We calculated the density and product of resistivity and mean free path of 10 crystals of four elements with r2SCAN in the unnamed code, and the table summarizes the results.

\begin{tabular}{lrrr}
\hline
crystal & structure & density (g/cm³) & resistivity × mean free path (×10⁻¹⁶ Ω m²) \\
\hline
TaAgPtRu & F-43m & 15.444 & 36.503 \\
TaVRuW & F-43m & 14.267 & 23.749 \\
TaAlCoIr & P4mm & 13.975 & 9.183 \\
ZrHf2CN2 & Imm2 & 11.194 & 9.771 \\
TaAlCoCu & P4mm & 10.451 & 11.511 \\
HfPdRuSi2 & I-4m2 & 9.605 & 12.926 \\
LuNi2B2C & I4/mmm & 8.675 & 9.579 \\
TiTaSiC3 & Imm2 & 8.130 & 12.335 \\
ZrNb2CN2 & Imm2 & 7.684 & 9.136 \\
ZrTiVN3 & Imm2 & 6.322 & 8.145 \\
\hline
\end{tabular}

The product of resistivity and mean free path ranges from 8.145 ×10⁻¹⁶ Ω m² for ZrTiVN3 to 36.503 ×10⁻¹⁶ Ω m² for TaAgPtRu. The product of resistivity and mean free path and the density tend to go together in this table: a larger product of resistivity and mean free path usually comes with a higher density. The trend does not hold for TiTaSiC3 and TaAlCoIr. The product of resistivity and mean free path is 12.335 ×10⁻¹⁶ Ω m² for TiTaSiC3 and 9.183 ×10⁻¹⁶ Ω m² for TaAlCoIr, while the density is 8.130 g/cm³ and 13.975 g/cm³ respectively, so the density of TiTaSiC3 is lower. Likewise, HfPdRuSi2 has a larger product of resistivity and mean free path than ZrHf2CN2 (12.926 ×10⁻¹⁶ Ω m² and 9.771 ×10⁻¹⁶ Ω m²), but its density is lower than that of ZrHf2CN2: 9.605 g/cm³ for HfPdRuSi2 compared with 11.194 g/cm³ for ZrHf2CN2. Compare TaAlCoIr and ZrNb2CN2. Their products of resistivity and mean free path are almost equal, 9.183 ×10⁻¹⁶ Ω m² and 9.136 ×10⁻¹⁶ Ω m², while the density is 13.975 g/cm³ for TaAlCoIr and 7.684 g/cm³ for ZrNb2CN2. Of the crystals in the table, 3 contain ruthenium. Their mean product of resistivity and mean free path is 24.393 ×10⁻¹⁶ Ω m², while the others average 9.951 ×10⁻¹⁶ Ω m².